**Formation energy, density and mean nearest-neighbour distance of crystals of space group I4mm that contain chlorine: calculated values**

The table lists the formation energy, density and mean nearest-neighbour distance of 12 crystals of space group I4mm that contain chlorine. I calculated all values with PET-OMat-S in UPET 0.3.1.

| crystal | formation energy (eV/atom) | density (g/cm³) | mean nearest-neighbour distance (Å) |
|---|---|---|---|
| Cs2ScInBrCl5 | −1.98 | 3.184 | 2.86 |
| Cs2NiBrCl5 | −1.34 | 3.328 | 2.60 |
| Cs2YInBrCl5 | −2.05 | 3.119 | 2.93 |
| Sr4H4Br3Cl | −1.52 | 3.988 | 2.73 |
| Cs2SnICl5 | −1.60 | 3.398 | 2.83 |
| Cs2InBiBrCl5 | −1.55 | 3.573 | 2.98 |
| Li6VBr7Cl | −1.56 | 3.486 | 2.66 |
| Cs2InBiBr5Cl | −1.38 | 4.019 | 3.10 |
| Sr4H4BrCl3 | −1.61 | 3.630 | 2.71 |
| Cs2InSbBrCl5 | −1.50 | 3.331 | 2.94 |
| Hf4Si4P2ICl | −0.70 | 8.002 | 2.68 |
| Cs2SnI5Cl | −1.16 | 4.116 | 3.10 |

The density and the formation energy tend to move together in this set: crystals with a higher density usually have a higher formation energy. Sr4H4BrCl3 does not follow this: its density is higher than that of Cs2NiBrCl5 (3.630 g/cm³ against 3.328 g/cm³), yet its formation energy is lower (−1.61 eV/atom against −1.34 eV/atom). At the top of the formation energy range is Hf4Si4P2ICl with −0.70 eV/atom, and at the bottom is Cs2YInBrCl5 with −2.05 eV/atom.